I ran PET-MAD-S 1.6 calculations in UPET 0.3.1 for 14 crystals that contain magnesium, and the table gives the Poisson's ratio, mean nearest-neighbour distance, transverse speed of sound and shear modulus that came out of them.

| crystal | structure | Poisson's ratio | mean nearest-neighbour distance (Å) | transverse speed of sound (km/s) | shear modulus (GPa) |
|---|---|---|---|---|---|
| RbMgF3 | cubic perovskite | 0.217 | 2.20 | 3.47 | 50.1 |
| Mg2AgAu | P4/mmm | 0.326 | 2.84 | 1.92 | 30.7 |
| MgZn5Se3S3 | P3m1 | 0.307 | 2.38 | 2.56 | 28.6 |
| Mg2ZnSeS2 | Cm | 0.325 | 2.40 | 2.74 | 23.5 |
| Mg2AlAgS4 | Ama2 | 0.355 | 2.33 | 2.63 | 20.3 |
| Mg3SbAs | P2/c | 0.332 | 2.71 | 2.22 | 18.6 |
| MgCd2Ag3 | P-3m1 | 0.380 | 2.87 | 1.47 | 18.5 |
| Mg3Hg2S5 | I-4m2 | 0.358 | 2.49 | 2.01 | 17.7 |
| MgZnSnSe4 | I-4 | 0.266 | 2.49 | 1.97 | 17.6 |
| Mg3CdTe2SeS | Pmm2 | 0.334 | 2.61 | 2.04 | 16.2 |
| MgTe | wurtzite | 0.330 | 2.80 | 1.90 | 13.4 |
| BaSrMg2 | Cm | 0.282 | 3.42 | 1.74 | 8.8 |
| La4MgIn3Ag8 | Pm-3m | 0.440 | 3.11 | 0.99 | 7.8 |
| KMg2Ga | F-43m | 0.424 | 3.23 | 1.23 | 3.8 |

The largest mean nearest-neighbour distance in the table belongs to BaSrMg2, at 3.42 Å, and the smallest to RbMgF3, at 2.20 Å. Crystals with a higher transverse speed of sound mostly have a smaller mean nearest-neighbour distance. Mg3SbAs and MgZnSnSe4 go against this: with 2.22 km/s against 1.97 km/s, Mg3SbAs has the higher transverse speed of sound, while its mean nearest-neighbour distance (2.71 Å) is larger than that of MgZnSnSe4 (2.49 Å).